Below are 16 point defects in crystals that contain rubidium with their maximum shift of a host atom, defect formation energy and outward shift of the neighbours, each calculated with PET-OMat-S using UPET.

\begin{tabular}{lrrrrr}
\hline
crystal & crystal structure & defect & max. shift of a host atom (Å) & defect formation energy (eV) & mean outward shift of neighbours (Å) \\
\hline
CsRbZrCl6 & F-43m & Cs vacancy, cell of 35 atoms & 0.048 & 4.00 & 0.047 \\
RbTl5BrCl5 & Pmmm & Br-on-Cl antisite (site 1 of 3), cell of 24 atoms & 0.068 & 0.36 & 0.067 \\
RbF & rock salt & F vacancy, cell of 31 atoms & 0.104 & 0.48 & 0.104 \\
RbH & rock salt & H vacancy, cell of 31 atoms & 0.105 & 0.88 & 0.105 \\
RbMgH3 & cubic perovskite & H vacancy, cell of 39 atoms & 0.133 & 1.16 & 0.133 \\
Rb4Ni3Pd3S8 & C2 & Ni-on-Pd antisite (site 3 of 3), cell of 36 atoms & 0.148 & 0.04 & -0.136 \\
RbGaSbH & P3m1 & Ga-on-Sb antisite, cell of 36 atoms & 0.175 & 1.38 & -0.071 \\
RbKH2 & R-3m & Rb vacancy, cell of 27 atoms & 0.210 & 1.77 & 0.200 \\
CsRbNi2Cl6 & P-6m2 & Cl vacancy (site 2 of 2), cell of 29 atoms & 0.210 & 1.96 & 0.165 \\
RbInS2 & I4/mcm & S vacancy, cell of 31 atoms & 0.228 & 2.37 & -0.194 \\
Rb2MnS2 & Ibam & S vacancy, cell of 29 atoms & 0.232 & 3.93 & -0.005 \\
RbHf2AlS5O & Amm2 & S vacancy (next to 1 Al), cell of 29 atoms & 0.286 & 3.10 & -0.159 \\
Rb2Zr3OF12 & R-3m & Rb vacancy (site 3 of 3), cell of 35 atoms & 0.473 & 5.49 & 0.043 \\
Rb4FeSbCl12 & P4/mmm & Cl vacancy (site 2 of 4), cell of 35 atoms & 0.676 & 1.17 & -0.221 \\
CsRbICl & P4mm & Cl vacancy, cell of 31 atoms & 0.960 & 3.82 & 0.410 \\
RbNaH2O2 & Pm & Na-on-Rb antisite, cell of 48 atoms & 1.181 & 0.03 & -0.205 \\
\hline
\end{tabular}

The defect formation energy spans from 0.03 eV for the Na-on-Rb antisite in RbNaH2O2 to 5.49 eV for the Rb vacancy in Rb2Zr3OF12. Knowing the maximum shift of a host atom of a crystal here tells you little about its defect formation energy.